## Computed Debye temperature and mean nearest-neighbour distance of crystals that contain calcium

The data set covers 9 crystals that contain calcium. For each crystal it gives Debye temperature and mean nearest-neighbour distance, calculated with SevenNet-l3i5 using SevenNet 0.13.0.

| crystal | elastic Debye temperature (K) | mean nearest-neighbour distance (Å) |
|---|---|---|
| BaCaNb2O6 (P4/mmm) | 467.1 | 2.205 |
| Ca2Sc2As2C (P-6m2) | 319.8 | 2.606 |
| Ca2MgCd2HgO6 (Cm) | 277.8 | 2.195 |
| CaZrCu2Sn2 (R3m) | 257.9 | 2.699 |
| CaSnPb2 (P4/mmm) | 105.6 | 3.470 |
| RbKCa2F6 (Fm-3m) | 379.5 | 2.437 |
| CaMg4PbS6O24 (P-3) | 437.2 | 1.600 |
| Na3CaLuSe4 (P-43m) | 188.4 | 2.786 |
| Ca2TaBiO6 (P2_1/c) | 389.6 | 2.122 |

- Where the mean nearest-neighbour distance is larger, the Debye temperature is usually lower.
- BaCaNb2O6 and Ca2TaBiO6 are one exception to this. The mean nearest-neighbour distance of BaCaNb2O6 is larger (2.205 Å against 2.122 Å). Its Debye temperature is higher (467.1 K against 389.6 K).
- The Debye temperature ranges from 105.6 K for CaSnPb2 to 467.1 K for BaCaNb2O6.